Below are 7 single layers with their in-plane Young's modulus and mean nearest-neighbour distance. We computed them with RPBE, using GPAW.

```
crystal  in-plane Young's modulus (N/m)  mean nearest-neighbour distance (Å)
BN                               270.77                               1.4568
BAs                              113.92                               1.9692
BSb                               85.70                               2.1635
ZrSe2                             59.74                               2.7206
HfTeS                             55.20                               2.6897
SnSe2                             53.09                               2.7624
SnTeS                             23.01                               2.7721
```

Of all crystals here, SnTeS has the largest mean nearest-neighbour distance (2.7721 Å) and BN the smallest mean nearest-neighbour distance (1.4568 Å). In most cases, the crystal with the higher in-plane Young's modulus has the smaller mean nearest-neighbour distance. ZrSe2 and HfTeS break the trend. With 59.74 N/m, the in-plane Young's modulus of ZrSe2 is higher than the 55.20 N/m of HfTeS. The mean nearest-neighbour distance of ZrSe2 is larger, though: 2.7206 Å against 2.6897 Å.